For 6 point defects in crystals that contain bismuth, we calculated the distance to the site's neighbours, gap between filled and empty levels and change in volume per atom with r2SCAN+D4, using the unnamed plane-wave code, and gathered the results in the table.

| crystal | crystal structure | defect | mean distance to neighbours (Å) | gap between filled and empty levels (eV) | change in volume (%) |
|---|---|---|---|---|---|
| Mg2BiAsO6 | Cmcm | S-doped, cell of 40 atoms | 2.48 | 3.31 | 3.39 |
| Bi2SeO2 | I4/mmm | 25% In | 2.22 | 1.43 | 1.02 |
| Sr2Ca2BiSbO | I4mm | P-doped, cell of 35 atoms | 3.25 | 1.17 | −1.91 |
| Bi2Te2S | R-3m | As-doped, cell of 35 atoms | 2.96 | 0.68 | −0.80 |
| BaAgBi | P6_3/mmc | Sr-doped, cell of 24 atoms | 3.64 | 0.00 | −1.18 |
| BiSeO | I4/mmm | As-doped, cell of 30 atoms | 2.31 | 0.00 | 0.12 |

Crystals with a larger distance to the site's neighbours tend to have a smaller change in volume per atom, though not in every case. The trend does not hold for S-doped Mg2BiAsO6 and Bi2SeO2 with 25% In. With 2.48 Å against 2.22 Å, S-doped Mg2BiAsO6 is the one whose distance to the site's neighbours is larger, but its change in volume per atom is larger (3.39 % against 1.02 %). No crystal in the table exceeds the distance to the site's neighbours of Sr-doped BaAgBi, at 3.64 Å, and none falls below that of Bi2SeO2 with 25% In, at 2.22 Å.